# Table of surface energy, work function, mean nearest-neighbour distance and density of states near the Fermi level, films with (100) faces

The table lists surface energy, work function, mean nearest-neighbour distance and density of states near the Fermi level for 18 films with (100) faces. All values were calculated with PBE in VASP.

```
crystal        crystal structure    film  surface energy (J/m²)  work function (eV)  mean nearest-neighbour distance (Å)  DOS within 0.2 eV of the Fermi level (states/eV per atom)
NbWO4(100)                  Cmmm   7.0 Å                  1.257                 5.1                               1.9519                                                      0.803
Co2NiSi6(100)               Immm   7.6 Å                  1.580                 5.0                               2.3192                                                      0.544
CaNi2As2(100)             I4/mmm   4.1 Å                  0.764                 4.7                               2.3945                                                      0.559
GaIn2Te3(100)               Immm   4.3 Å                  0.215                 4.7                               2.8838                                                      0.575
TiWO4(100)                  Cmmm  10.0 Å                  0.946                 4.7                               1.9185                                                      0.486
Ni2SiGe(100)                P2_1   9.3 Å                  0.572                 4.6                               2.3530                                                      0.406
TaReSi4(100)                C2/m   4.0 Å                  2.057                 4.5                               2.5674                                                      0.980
FeCoPd(100)                 I4mm   4.2 Å                  1.818                 4.3                               2.4128                                                      0.954
Ag3Sn(100)                  Pmmn   4.9 Å                  0.590                 4.3                               2.9691                                                      0.537
TaVO4(100)                  Cmmm   9.9 Å                  1.006                 4.2                               1.9310                                                      0.403
ZrTa5C6(100)                C2/m   4.8 Å                  3.608                 4.2                               2.1887                                                      0.674
SnSb(100)                 P4/mmm  12.4 Å                  0.374                 4.1                               3.0047                                                      0.659
NbWMo(100)                  Fmm2   6.4 Å                  3.391                 3.9                               2.6050                                                      1.434
AuSn2Pb2(100)               Aea2  13.9 Å                  0.393                 3.9                               2.8791                                                      0.500
NbW2(100)                 I4/mmm   4.8 Å                  3.599                 3.8                               2.6516                                                      1.593
Hf2AlNi2(100)             P4/mbm  10.5 Å                  2.167                 3.8                               2.5674                                                      0.828
TaV(100)                    Cmmm   8.0 Å                  2.366                 3.7                               2.6058                                                      1.137
BaCuSbF(100)              P4/nmm   6.8 Å                  0.526                 3.4                               2.5596                                                      0.611
```

A higher surface energy mostly goes with a higher density of states near the Fermi level. TaVO4(100) does not follow this. Its surface energy is higher than that of GaIn2Te3(100), 1.006 J/m² against 0.215 J/m². Yet its density of states near the Fermi level is lower: 0.403 states/eV per atom against 0.575 states/eV per atom.